Using UPET at the PET-OMAD-S level, the density and mean nearest-neighbour distance were obtained for 13 crystals that contain tin. They are listed below. The mean atomic mass is not a calculated result. It follows from the formula.

```
crystal      structure  density (g/cm³)  mean atomic mass (u)  mean nearest-neighbour distance (Å)
AuPtSn2          P-3m1            12.38                157.37                                 2.74
Hf2Sn2Pb3C3        R3m             9.99                125.20                                 2.39
HfSnO4            Cmmm             8.13                 60.20                                 2.07
AuSn8Sb           C222             7.92                126.84                                 2.90
Sn2SbAs         P4/mmm             6.98                108.53                                 2.96
GeSn3O8           Pmmm             6.69                 46.40                                 2.00
ZrSnO4           P-4m2             6.68                 45.66                                 2.04
PbSnS2          P4/nmm             6.56                 97.51                                 2.87
Ti3Sn         P6_3/mmc             6.28                 65.58                                 2.88
Ge3Sn             Fmm2             5.15                 84.15                                 2.51
SiGe2Sn          I-42d             4.94                 73.01                                 2.46
BaTi2SnS6       P4/mmm             4.29                 54.41                                 2.54
HfSiSnO6            P2             3.90                 46.81                                 1.76
```

The mean nearest-neighbour distance and the mean atomic mass tend to rise together. The tendency does not hold for Ti3Sn and Hf2Sn2Pb3C3. Although Ti3Sn has the larger mean nearest-neighbour distance of the two (2.88 Å, 2.39 Å), its mean atomic mass of 65.58 u is lower than the 125.20 u of Hf2Sn2Pb3C3. Likewise, Sn2SbAs and AuPtSn2 do not follow the pattern. Sn2SbAs has the larger mean nearest-neighbour distance, 2.96 Å against 2.74 Å. Its mean atomic mass, however, is lower than the one obtained for AuPtSn2: 108.53 u compared with 157.37 u. With almost equal mean nearest-neighbour distances, 2.90 Å for AuSn8Sb and 2.88 Å for Ti3Sn, the two still differ clearly in mean atomic mass (126.84 u, 65.58 u).